Calculated net spin moments per atom for crystals that contain nickel

The table lists the net spin moments per atom of 10 crystals that contain nickel, calculated with r2SCAN in VASP 6.6.1. The crystal structures were relaxed beforehand with PBE+U, a different method from the one used for these values. Unlike the other columns, the mean atomic mass is not calculated but taken from the formula.

| crystal | structure | mean atomic mass (u) | net moment per atom (μB) |
|---|---|---|---|
| Ni3Cu2SbO8 | P6_3mc | 39 | 0.45 |
| Ni4Pb2O9F2 | C2/m | 49 | 0.34 |
| MgNiCuF6 | P-31c | 29 | 0.33 |
| MnTlNiF6 | Imma | 48 | 0.22 |
| NiSn2B2O6 | P2_1/c | 38 | 0.18 |
| SrCoNiF7 | C2 | 34 | 0.00 |
| VNi3Ag2O8 | Cc | 41 | 0.00 |
| Ba2Mn2NiF10 | C2/m | 42 | 0.00 |
| NiSeO3 | Pnma | 37 | 0.00 |
| KNiW2O8 | P-3m1 | 49 | 0.00 |

In this table, no clear link between the mean atomic mass and the net spin moment per atom can be seen.